Crystals that contain yttrium: bulk moduli

This page collects calculated bulk moduli for 11 crystals that contain yttrium. The calculations used r2SCAN in the unnamed plane-wave code. The column for mean atomic mass comes from the formula alone.

| crystal | structure | mean atomic mass (u) | bulk modulus (GPa) |
|---|---|---|---|
| YAl3N4 | Pm-3m | 28.2 | 219 |
| YAlO3 | Imma | 32.8 | 207 |
| YGa3N4 | Pm-3m | 44.3 | 190 |
| Lu2YN3 | Immm | 80.1 | 180 |
| YIn3N4 | Pm-3m | 61.2 | 175 |
| Y3InN4 | Pm-3m | 54.7 | 167 |
| YCd4PO4 | P4/mmm | 63.4 | 100 |
| YAl2 | cubic Laves | 47.6 | 85 |
| YSe | rock salt | 83.9 | 84 |
| Y3Au3Se4S2 | R3 | 103.1 | 49 |
| Y3ZnTlP4 | P-43m | 73.4 | 42 |

- In this table, the mean atomic mass tends to drop as the bulk modulus rises.
- Compare Lu2YN3 (bulk modulus 180 GPa, mean atomic mass 80.1 u) with YAl2 (bulk modulus 85 GPa, mean atomic mass 47.6 u). Here the crystal with the higher bulk modulus has the higher mean atomic mass.
- The tendency also fails for YSe and Y3ZnTlP4. YSe has a higher bulk modulus than Y3ZnTlP4 (84 GPa vs. 42 GPa). Its mean atomic mass, however, is higher than that of Y3ZnTlP4 (83.9 u vs. 73.4 u).
- YAl3N4 has the highest bulk modulus here (219 GPa). Y3ZnTlP4 has the lowest (42 GPa).